**Crystals that contain indium, with effective hole mass and band gap**

Below are 9 crystals that contain indium, each with its effective hole mass and band gap as calculated with PBE in GPAW.

```
crystal      structure  hole mass (mₑ)  band gap (eV)
AlInCu2O4        P-31m           3.374          0.929
AlInI6O18           P3           2.774          3.295
TaInO4            P2/c           2.091          3.511
In2Ag4BrCl5       P3m1           1.083          1.465
ZnIn4HgS8        F-43m           1.051          0.718
GaIn2BiSe6          R3           0.581          0.690
ScInSe3           R-3c           0.336          0.534
NaCaIn3P4        P-43m           0.211          0.519
AlIn5P6          P-4m2           0.152          0.762
```

The effective hole mass ranges from 0.152 mₑ for AlIn5P6 up to 3.374 mₑ for AlInCu2O4. Crystals with a larger band gap mostly have a larger effective hole mass too.

AlInCu2O4 and TaInO4 are one counterexample. The band gap of TaInO4 (3.511 eV) is larger than that of AlInCu2O4 (0.929 eV), but the effective hole mass of TaInO4 (2.091 mₑ) is smaller than that of AlInCu2O4 (3.374 mₑ). The 3 crystals that contain oxygen have a mean effective hole mass of 2.746 mₑ. The others average 0.569 mₑ.

Calculated with PBE, band gaps are usually below the measured ones.